I ran 9 point defects in crystals that contain phosphorus through SIESTA 5.4.2 at the PBE level. The table gives their change in volume per atom, distance to the site's neighbours and density of states near the Fermi level.

```
crystal	crystal structure	defect	change in volume (%)	mean distance to neighbours (Å)	DOS within 0.4 eV of the Fermi level (states/eV per atom)
Ga3PN2	P6_3mc	8.33% C	-0.2	2.0151	0.1
BeGeAsP	R3m	14.3% S	-0.6	2.2487	0.1
GaInSbP	P3m1	25% Si, +2% biaxial strain in the (0001) plane	1.2	2.5624	0.2
Ga5Bi3P2	Imm2	20% Si	0.8	2.7419	0.3
KMnP	P4/nmm	25% Rb, −1.5% biaxial strain in the (001) plane	1.6	3.3585	0.7
LiCu2P2	I4/mmm	10% S	1.2	2.4185	0.2
CuPdP	P-62m	16.7% S	1.0	2.5691	0.4
In5Bi2P3	I-4m2	20% Si	-5.1	2.5844	0.1
AlGa5P2N4	P3m1	25% O	3.5	2.0924	0.1
```

The largest distance to the site's neighbours in the table belongs to KMnP with 25% Rb (3.3585 Å). The smallest belongs to Ga3PN2 with 8.33% C (2.0151 Å). Crystals with a higher density of states near the Fermi level mostly have a larger distance to the site's neighbours as well. It's a tendency, not a rule. It doesn't hold for every pair. LiCu2P2 with 10% S has a density of states near the Fermi level of 0.2 states/eV per atom and In5Bi2P3 with 20% Si one of 0.1 states/eV per atom. Still, the distance to the site's neighbours of LiCu2P2 with 10% S (2.4185 Å) is smaller than that of In5Bi2P3 with 20% Si (2.5844 Å).